Consider the following 7 sheets that contain antimony. Their in-plane Young's modulus and mean nearest-neighbour distance were calculated using UPET at the PET-OMAD-S level, and the results are given in the table.

```
crystal,in-plane Young's modulus (N/m),mean nearest-neighbour distance (Å)
SnBiSbTe4,48.1,3.06
BiSbTe2Se,43.1,3.00
Sb4Te3Se2S,45.7,2.88
BiSbSe3,46.8,2.85
ScSnSbSe4,70.6,2.78
BiSbS3,54.4,2.72
BSb,80.2,2.14
```

The mean nearest-neighbour distance and the in-plane Young's modulus broadly move in opposite directions: the crystals with a larger mean nearest-neighbour distance are, for the most part, those with a lower in-plane Young's modulus. Compare SnBiSbTe4 with Sb4Te3Se2S. The mean nearest-neighbour distance of SnBiSbTe4 is larger (3.06 Å against 2.88 Å), while its in-plane Young's modulus is higher (48.1 N/m against 45.7 N/m). No crystal in the table exceeds the mean nearest-neighbour distance of SnBiSbTe4, which is 3.06 Å, and none falls below that of BSb, which is 2.14 Å.